We report the densities of states near the Fermi level of 9 crystals that contain aluminium, calculated at the PBE level with VASP. All structures had been optimised with PBEsol before the present calculations. The mean atomic mass is not a calculated quantity but follows directly from the chemical formula.

| crystal | structure | DOS within 0.2 eV of the Fermi level (states/eV per atom) | mean atomic mass (u) |
|---|---|---|---|
| Al2CS | R3m | 0.137 | 24.5 |
| Ti2AlN | P6_3/mmc | 0.467 | 34.2 |
| Al2Ni | CdI2 type | 0.414 | 37.6 |
| AlCo | R-3m | 0.873 | 43.0 |
| NbAl2Ni | I-4m2 | 0.847 | 51.4 |
| Al2CoRu | P4/mmm | 0.555 | 53.5 |
| AlInSbN | P3m1 | 0.229 | 69.4 |
| YAl2Ru3 | P6/mmm | 1.265 | 74.3 |
| La2Al6AgAu | P4mm | 0.257 | 74.5 |

Across the table, the density of states near the Fermi level spans from 0.137 states/eV per atom in Al2CS up to 1.265 states/eV per atom in YAl2Ru3. Comparison of the density of states near the Fermi level with the mean atomic mass reveals no consistent trend across these crystals.